**Films that contain beryllium: minimum direct gap and electron affinity from calculations**

For 14 films that contain beryllium we calculated the minimum direct gap and electron affinity with PBEsol in Quantum ESPRESSO, and the table collects the results.

| crystal | crystal structure | film | minimum direct gap (eV) | electron affinity (eV) |
|---|---|---|---|---|
| BeSiP2(11-20) | R3m | 7.2 Å | 0.86 | 5.057 |
| Be3Si3AsP5(11-20) | – | 11 Å, As at the surface | 0.87 | 5.023 |
| BeTe(110) | zinc blende | 5.9 Å | 1.72 | 4.397 |
| BeSe(110) | zinc blende | 9.1 Å | 2.83 | 3.932 |
| BeCdSeS(11-20) | R3m | 7.7 Å | 2.25 | 3.803 |
| ZnBeHgTe3(010) | Cm | 6.4 Å | 1.51 | 3.709 |
| Be3Te2Se(110) | – | 12 Å, Se at the surface | 2.01 | 3.663 |
| Be4CdSe5(100) | I-4m2 | 7.4 Å | 1.86 | 3.612 |
| ZnBe3O4(110) | Amm2 | 5.1 Å | 3.00 | 3.434 |
| NaBeAs(11-20) | P6_3/mmc | 5.7 Å | 1.25 | 3.277 |
| Zn3BeSeS3(11-20) | R3m | 3.8 Å | 3.11 | 3.100 |
| Mg2ZnBeO4(110) | – | 8 Å, Be at the surface | 3.02 | 3.013 |
| MgBeO2(11-20) | P3m1 | 7.5 Å | 3.51 | 1.865 |
| BeO(110) | P4_2/mnm | 14.7 Å | 5.48 | 1.718 |

As a rough pattern, crystals with a larger electron affinity tend to have a smaller minimum direct gap, though not every pair follows it. BeSe(110) and NaBeAs(11-20) go against the trend. BeSe(110) has the larger electron affinity of the two (3.932 eV versus 3.277 eV), but its minimum direct gap of 2.83 eV is larger than the 1.25 eV we get for NaBeAs(11-20). The 4 crystals that contain oxygen have a mean electron affinity of 2.507 eV. For the rest, the mean is 3.957 eV. The electron affinity spans from 1.718 eV for BeO(110) up to 5.057 eV for BeSiP2(11-20).